Mean nearest-neighbour distance and maximum zone-centre phonon frequency without LO shift, crystals that contain lead

12 crystals that contain lead. Columns: mean nearest-neighbour distance and maximum zone-centre phonon frequency without LO shift. Values calculated with LDA, run in GPAW.

| crystal | structure | mean nearest-neighbour distance (Å) | max. phonon at Γ, no LO shift (cm⁻¹) |
|---|---|---|---|
| PbS | rock salt | 2.919 | 76.8 |
| Pb2SeS | P4/mmm | 2.969 | 98.5 |
| SnPbTe2 | R-3m | 3.130 | 111.8 |
| SnPbSe2 | R-3m | 2.964 | 145.4 |
| HfPdPb | half-Heusler | 2.730 | 184.9 |
| Au2Pb | cubic Laves | 2.956 | 200.0 |
| CsPbF3 | cubic perovskite | 2.554 | 203.3 |
| Mg2Pb | antifluorite | 2.917 | 212.1 |
| Ge3Pb | P3m1 | 2.510 | 253.3 |
| PbF2 | fluorite | 2.511 | 259.4 |
| PbTiO3 | R3m | 1.981 | 576.1 |
| BaPbO3 | cubic perovskite | 2.291 | 589.3 |

Of all entries, BaPbO3 has the highest maximum zone-centre phonon frequency without LO shift and PbS the lowest (589.3 cm⁻¹ and 76.8 cm⁻¹). Where the maximum zone-centre phonon frequency without LO shift is higher, the mean nearest-neighbour distance is mostly smaller. Counterexample: maximum zone-centre phonon frequency without LO shift of SnPbTe2 is higher than that of PbS (111.8 cm⁻¹, 76.8 cm⁻¹), yet the mean nearest-neighbour distance of SnPbTe2 is larger (3.130 Å, 2.919 Å).